For 10 crystals of space group Imm2, the minimum direct gaps were calculated with r2SCAN+D3(BJ) in GPAW and collected in the table below. The crystal structures had been relaxed beforehand with PBE. The mean atomic mass was not a calculated result. It followed directly from the chemical formula.

```
crystal      minimum direct gap (eV)  mean atomic mass (u)
GaIn2AsP2                      0.592                 72.71
Al2GaSb2As                     0.827                 73.69
Li3SnC2                        0.967                 27.26
AlGa2As3                       1.149                 65.20
CaZn2TeS2                      1.258                 60.43
Ga3AsP2                        1.579                 57.67
Al3Ga2As3P2                    1.706                 50.71
Al2Ga3As3P2                    1.753                 54.98
Al2GaAsP2                      1.924                 43.43
Mg3ZnO4                        3.299                 25.29
```

Of the crystals listed, Mg3ZnO4 had the largest minimum direct gap, 3.299 eV, and GaIn2AsP2 had the smallest minimum direct gap, 0.592 eV. The table showed a tendency for crystals of larger minimum direct gap to have a lower mean atomic mass. Not every crystal followed this tendency. Ga3AsP2, with a minimum direct gap of 1.579 eV, had a larger minimum direct gap than Li3SnC2 (0.967 eV), yet its mean atomic mass of 57.67 u was higher than the 27.26 u of Li3SnC2.